Crystals of space group Im-3m that contain ruthenium: Young's modulus, mean nearest-neighbour distance and transverse speed of sound

Calculations with r2SCAN in the unnamed plane-wave code were carried out for 8 crystals of space group Im-3m that contain ruthenium, and the resulting Young's modulus, mean nearest-neighbour distance and transverse speed of sound are tabulated below.

```
crystal,Young's modulus (GPa),mean nearest-neighbour distance (Å),transverse speed of sound (km/s)
Al4Co3Ru,345.53,2.49,4.579
Al4Rh3Ru,319.96,2.58,3.951
Al4NiRu3,309.86,2.56,4.042
Al4CoRu3,299.81,2.56,3.949
Al4RhRu3,298.78,2.58,3.815
Al4Ni3Ru,226.26,2.51,3.639
Sc4AlRu3,159.05,2.80,3.127
Sc4Al3Ru,154.08,2.88,3.900
```

Among the crystals listed, the mean nearest-neighbour distance is largest for Sc4Al3Ru at 2.88 Å and smallest for Al4Co3Ru at 2.49 Å. Where the Young's modulus is higher, the mean nearest-neighbour distance is usually smaller. This does not hold for Al4Rh3Ru and Al4Ni3Ru. The Young's modulus of Al4Rh3Ru is higher, 319.96 GPa against 226.26 GPa, while its mean nearest-neighbour distance is larger, 2.58 Å against 2.51 Å.